Density, volume per atom and minimum direct gap, crystals of space group P6_3mc

Listed here are 20 crystals of space group P6_3mc and their density, volume per atom and minimum direct gap, each value calculated by VASP 6.6.1 with PBE.

| crystal | density (g/cm³) | volume per atom (Å³) | minimum direct gap (eV) |
|---|---|---|---|
| ZrSiO4 | 2.13 | 23.76 | 4.894 |
| K6MgTe4 | 2.80 | 41.41 | 1.961 |
| MgSe | 3.19 | 26.90 | 2.546 |
| HfSiO4 | 3.21 | 23.35 | 4.788 |
| MgCd2S3 | 3.81 | 25.07 | 1.594 |
| Sr3GaPO7 | 3.96 | 16.63 | 3.029 |
| ZnS | 4.01 | 20.19 | 2.045 |
| Si2GeC3 | 4.13 | 11.05 | 3.229 |
| Sc3GaN4 | 4.14 | 13.07 | 0.968 |
| Al2GaN3 | 4.17 | 11.01 | 3.037 |
| Ba4Br6O | 4.49 | 35.13 | 4.221 |
| MgCd2Se3 | 4.66 | 28.85 | 1.002 |
| Be2HgS3 | 4.84 | 17.98 | 1.051 |
| MgCd2Te3 | 4.90 | 35.68 | 1.017 |
| SrIn2SbP | 5.03 | 31.02 | 0.357 |
| ZnCdSe2 | 5.22 | 26.69 | 0.612 |
| ZnCdTe2 | 5.46 | 32.89 | 0.614 |
| Cd2HgS3 | 5.47 | 26.40 | 0.374 |
| ZrC | 5.59 | 15.34 | 0.686 |
| AlIn2N3 | 5.82 | 14.20 | 0.391 |

The largest minimum direct gap belongs to ZrSiO4 (4.894 eV), the smallest minimum direct gap to SrIn2SbP (0.357 eV). Crystals with a larger minimum direct gap mostly have a lower density, with some exceptions. Compare Ba4Br6O and K6MgTe4. Ba4Br6O has a larger minimum direct gap (4.221 eV vs 1.961 eV), but its density is higher: 4.49 g/cm³ vs 2.80 g/cm³. Crystals that contain oxygen (4 of them) average 4.233 eV in minimum direct gap. The others average 1.343 eV. With PBE, volumes usually come out slightly above measured values and densities slightly below.